The table lists the change in volume per atom and distance to the site's neighbours of 12 zirconium-doped crystals, all calculated with PET-OMAD-S in UPET 0.3.1.

| crystal | crystal structure | defect | change in volume (%) | mean distance to neighbours (Å) |
|---|---|---|---|---|
| YSi2 | I4_1/amd | Zr-doped, cell of 30 atoms | -1.25 | 3.00 |
| Y2CoAgBi2 | R3m | Zr-doped, cell of 24 atoms | -0.93 | 2.34 |
| Hf3Si3P8 | Imm2 | Zr-doped, cell of 28 atoms | 0.28 | 2.62 |
| NbN | NiAs type | Zr-doped, cell of 36 atoms | 0.62 | 2.24 |
| TaNbN2 | P-6m2 | Zr-doped, cell of 36 atoms | 0.65 | 2.26 |
| TiAl6Mo | P4/mmm | Zr-doped, −1.2% biaxial strain in the (001) plane, cell of 32 atoms | 0.78 | 2.81 |
| Ta2AsP | Imm2 | Zr-doped, cell of 36 atoms | 0.85 | 2.61 |
| TiTaWC3 | I4mm | Zr-doped, cell of 30 atoms | 0.94 | 2.24 |
| HfTiSi2Ge2 | F222 | Zr-doped, cell of 36 atoms | 1.15 | 2.84 |
| Ti3Mn8Al | P3m1 | Zr-doped, cell of 36 atoms | 1.17 | 2.81 |
| TiTaSi4 | F222 | Zr-doped, cell of 36 atoms | 1.31 | 2.87 |
| TiTaCN | P4/mmm | Zr-doped, cell of 32 atoms | 1.48 | 2.23 |

Looking at change in volume per atom, the range runs from -1.25 % for Zr-doped YSi2 up to 1.48 % for Zr-doped TiTaCN. In this table, distance to the site's neighbours and change in volume per atom show no clear relation. The 6 crystals that contain titanium have a mean change in volume per atom of 1.14 %. For the others it is 0.04 %.